This entry collects the Poisson's ratio, minimum optical phonon frequency, bulk modulus and Debye temperature of 11 crystals of space group Cm that contain sulfur. All values come from Stillinger-Weber calculations run in LAMMPS.

```
crystal	Poisson's ratio	min. optical phonon at Γ (cm⁻¹)	bulk modulus (GPa)	elastic Debye temperature (K)
Hg4Se3S	0.34	47	55	174
Hg3SeS2	0.34	48	62	189
Zn2Hg3Se2S3	0.35	51	66	209
Hg5SeS4	0.34	53	65	194
ZnHg3Se2S2	0.33	53	64	205
Zn10TeSe8S	0.31	56	71	283
Cd6Te3SeS2	0.27	57	49	231
ZnCd3HgS5	0.28	65	65	288
Zn3HgTe2SeS	0.33	77	68	232
Cd2HgSeS2	0.27	80	60	257
Cd6SeS5	0.23	82	60	316
```

Sorting the table by Debye temperature shows the minimum optical phonon frequency changing in the same direction in most cases, if not in all. Compare Zn10TeSe8S with Zn3HgTe2SeS. The former has the higher Debye temperature, 283 K against 232 K, but its minimum optical phonon frequency is lower, 56 cm⁻¹ against 77 cm⁻¹. At 316 K, the Debye temperature of Cd6SeS5 is the highest listed, whereas that of Hg4Se3S, at 174 K, is the lowest. Although Cd6Te3SeS2 and Zn3HgTe2SeS are almost equal in Debye temperature (231 K and 232 K), they differ markedly in minimum optical phonon frequency (57 cm⁻¹ and 77 cm⁻¹). The 4 crystals that contain cadmium have a mean Debye temperature of 273 K, while the remaining ones average 212 K.